Calculations with PBEsol in the unnamed plane-wave code gave the band gap, mean nearest-neighbour distance and ionisation energy for 10 films with (11-20) faces, which are tabulated below.

| crystal | crystal structure | film | band gap (eV) | mean nearest-neighbour distance (Å) | ionisation energy (eV) |
|---|---|---|---|---|---|
| NaLiCl2(11-20) | R-3m | 5.6 Å | 4.372 | 2.523 | 6.17 |
| Pb3TeSeS(11-20) | P3m1 | 10.9 Å | 0.590 | 2.809 | 4.60 |
| AlP(11-20) | wurtzite | 5.8 Å | 1.239 | 2.331 | 5.79 |
| GaInSbAs(11-20) | P3m1 | 8.6 Å | 1.051 | 2.530 | 4.91 |
| Al2Ga2InSb5(11-20) | R3m | 4.4 Å | 1.160 | 2.630 | 4.95 |
| Cs4CdAsP(11-20) | R3m | 15.5 Å | 0.479 | 3.039 | 2.45 |
| Zn5Se2S3(11-20) | R3m | 3.9 Å | 2.814 | 2.263 | 6.02 |
| GaAlAs2(11-20) | P3m1 | 12.0 Å | 1.117 | 2.431 | 5.22 |
| ScTlS2(11-20) | P6_3/mmc | 9.3 Å | 1.232 | 2.609 | 4.34 |
| SiGe2Pb(11-20) | P3m1 | 4.2 Å | 0.378 | 2.440 | 4.86 |

The highest ionisation energy in the table was found for NaLiCl2(11-20), at 6.17 eV, and the lowest for Cs4CdAsP(11-20), at 2.45 eV. Across the table, the ionisation energy and the band gap mostly increased together.

Against this tendency, the ionisation energy of GaInSbAs(11-20) (4.91 eV) exceeded that of ScTlS2(11-20) (4.34 eV), while the band gap of GaInSbAs(11-20), at 1.051 eV, was smaller than that of ScTlS2(11-20), at 1.232 eV. Grouping the crystals showed a mean ionisation energy of 4.19 eV for the 3 that contain arsenic, against 5.25 eV for all others.